For 15 films with (010) faces, the ionisation energy, minimum direct gap and mean nearest-neighbour distance were computed with r2SCAN in VASP. The table shows them.

| crystal | crystal structure | film | ionisation energy (eV) | minimum direct gap (eV) | mean nearest-neighbour distance (Å) |
|---|---|---|---|---|---|
| Mg3ZnCd2Te6(010) | Cm | 20.4 Å | 5.76 | 2.13 | 2.729 |
| Al4SbAs3(010) | Cm | 6.2 Å | 5.47 | 0.51 | 2.466 |
| Sr2PdO3(010) | Immm | 4.0 Å | 3.43 | 0.95 | 2.140 |
| Zn5TeSeS3(010) | Imm2 | 3.9 Å | 5.33 | 2.27 | 2.306 |
| Al2GaInSb2P2(010) | Cm | 4.1 Å | 5.52 | 1.95 | 2.402 |
| Ta2O5(010) | Pmmn | 13.0 Å | 5.86 | 2.49 | 1.921 |
| Na2SeO4(010) | Fddd | 10.4 Å | 7.51 | 4.10 | 1.837 |
| SiO2(010) | Cc | 13.1 Å | 6.62 | 2.32 | 1.581 |
| CaCl2(010) | Pnnm | 9.7 Å | 8.12 | 6.01 | 2.698 |
| KSeCN(010) | Pbcm | 10.0 Å | 5.83 | 4.27 | 1.752 |
| AlIn2As3(010) | Imm2 | 12.6 Å | 5.20 | 1.30 | 2.521 |
| RbO(010) | Immm | 11.9 Å | 2.69 | 1.68 | 2.142 |
| LiInSe2(010) | Pna2_1 | 8.4 Å | 6.29 | 2.35 | 2.520 |
| Ge2SiN4(010) | P2_1/m | 6.0 Å | 6.40 | 1.76 | 1.719 |
| Al2InSb3(010) | Imm2 | 20.2 Å | 4.93 | 1.43 | 2.692 |

The ionisation energy ranges from 2.69 eV for RbO(010) to 8.12 eV for CaCl2(010). Crystals with a larger minimum direct gap mostly have a higher ionisation energy as well, though not without exceptions. KSeCN(010) and SiO2(010) go against this. The minimum direct gap of KSeCN(010) is larger (4.27 eV against 2.32 eV), but its ionisation energy is lower (5.83 eV against 6.62 eV).